**Computed mean nearest-neighbour distance and elastic constant C11 for crystals of space group I4/mmm**

Calculated with PET-OMat-S in UPET 0.3.1, the mean nearest-neighbour distance and elastic constant C11 of 8 crystals of space group I4/mmm are collected in the table below.

| crystal | mean nearest-neighbour distance (Å) | C11 (GPa) |
|---|---|---|
| TaNiSi2 | 2.5941 | 212 |
| Co2Ni3Si10 | 2.3151 | 223 |
| ZrHf4C5 | 2.3194 | 447 |
| HfMo2Si2 | 2.5064 | 153 |
| VCu8 | 2.5598 | 210 |
| Be12Pt | 2.1490 | 298 |
| Zr3Hf2N5 | 2.2647 | 409 |
| TiGa5Cu2 | 2.6773 | 151 |

The mean nearest-neighbour distance and the elastic constant C11 tend to move in opposite directions: crystals with a larger mean nearest-neighbour distance mostly show a lower elastic constant C11. An exception is TaNiSi2 against HfMo2Si2: TaNiSi2 has the larger mean nearest-neighbour distance of the two (2.5941 Å against 2.5064 Å), yet its elastic constant C11 of 212 GPa is higher than that of HfMo2Si2 (153 GPa).

Likewise, ZrHf4C5 has a larger mean nearest-neighbour distance than Be12Pt (2.3194 Å and 2.1490 Å, respectively), but the elastic constant C11 of ZrHf4C5 is higher, at 447 GPa against 298 GPa. With a mean nearest-neighbour distance of 2.3151 Å for Co2Ni3Si10 and 2.3194 Å for ZrHf4C5, the two are almost alike in this respect, while their elastic constants C11 of 223 GPa and 447 GPa differ clearly. The largest mean nearest-neighbour distance in the table belongs to TiGa5Cu2 (2.6773 Å), the smallest to Be12Pt (2.1490 Å).